The table lists the volume per atom and net spin moment per atom of 10 crystals of space group R3m, calculated with PBE in VASP 6.6.1. Unlike the other columns, the mean atomic mass follows directly from each formula. Not all crystals listed here are known to be makeable, and calculations of this kind cannot show it. Some exist only on paper.

\begin{tabular}{lrrr}
\hline
crystal & volume per atom (Å³) & mean atomic mass (u) & net moment per atom (μB) \\
\hline
CaFe4HgO8 & 11.98 & 42.29 & 0.571 \\
Fe3Ni3Pt & 12.24 & 76.96 & 1.462 \\
LuGaFeO4 & 12.34 & 52.08 & 0.575 \\
Nb3V3ZnFe5 & 13.70 & 64.68 & 0.569 \\
Zr3MnFe8 & 13.94 & 64.61 & 1.392 \\
Al3CoAg & 15.31 & 49.55 & 0.198 \\
Mn4SnP10 & 18.27 & 43.21 & 0.915 \\
Ni2Hg3P10 & 19.10 & 68.59 & 0.000 \\
YZr4Ni5Sn5 & 19.85 & 89.39 & 0.000 \\
Mg4CoPt4Sn6 & 21.25 & 109.92 & 0.001 \\
\hline
\end{tabular}

A larger volume per atom is, as a rule, accompanied by a smaller net spin moment per atom. The tendency does not hold for Zr3MnFe8 and CaFe4HgO8. Although the volume per atom of Zr3MnFe8, 13.94 Å³, is larger than that of CaFe4HgO8, 11.98 Å³, its net spin moment per atom of 1.392 μB is larger than the 0.571 μB of CaFe4HgO8. Mn4SnP10 and Nb3V3ZnFe5 also break the tendency: Mn4SnP10 has the larger volume per atom (18.27 Å³ against 13.70 Å³), yet its net spin moment per atom is larger (0.915 μB against 0.569 μB). Splitting the table gives a mean volume per atom of 12.84 Å³ for the 5 crystals that contain iron and 18.76 Å³ for all others. At nearly equal volume per atom, 12.24 Å³ for Fe3Ni3Pt and 12.34 Å³ for LuGaFeO4, the two crystals differ clearly in net spin moment per atom, with 1.462 μB and 0.575 μB.